# Crystals that contain sulfur: transverse speed of sound, elastic constant C44 and minimum optical phonon frequency

What follows is a table of 11 crystals that contain sulfur. The transverse speed of sound, elastic constant C44 and minimum optical phonon frequency given for each were calculated in VASP with PBEsol.

```
crystal    structure  transverse speed of sound (km/s)  C44 (GPa)  min. optical phonon at Γ (cm⁻¹)
BeCuS2         P-4m2                               3.1       52.7                           152.41
CaMgS2          R-3m                               4.0       47.5                           175.12
Ni3Pb2S2        R-3m                               1.8       37.8                            57.34
BaCu2S2       I4/mmm                               2.4       31.5                            76.79
ZnPbS2          R-3m                               1.9       31.4                            31.81
BaNa2S2        P-3m1                               2.6       24.6                           102.98
InCdPS           R3m                               2.3       21.3                            45.69
Cs2MgS2O6       R-3m                               2.3       19.6                            80.49
LiSbS2         P-3m1                               2.5       19.2                            75.09
Pb5Se3S2      I4/mmm                               2.0       18.1                            13.66
ZnSO4          F-43m                               2.0       14.6                          -122.14
```

As a broad tendency, the crystals with the higher minimum optical phonon frequency are also those with the higher transverse speed of sound, but the tendency admits exceptions. Exceptions exist, and Ni3Pb2S2 and Pb5Se3S2 provide one. Although Ni3Pb2S2 has the higher minimum optical phonon frequency of the two, 57.34 cm⁻¹ against 13.66 cm⁻¹, its transverse speed of sound of 1.8 km/s is lower than that of Pb5Se3S2, 2.0 km/s. Of all the crystals in the table, CaMgS2 has the highest minimum optical phonon frequency, 175.12 cm⁻¹, and ZnSO4 the lowest, -122.14 cm⁻¹.

In the table, a negative frequency denotes an imaginary one. Its presence tells us that the structure is not stable in the form considered here.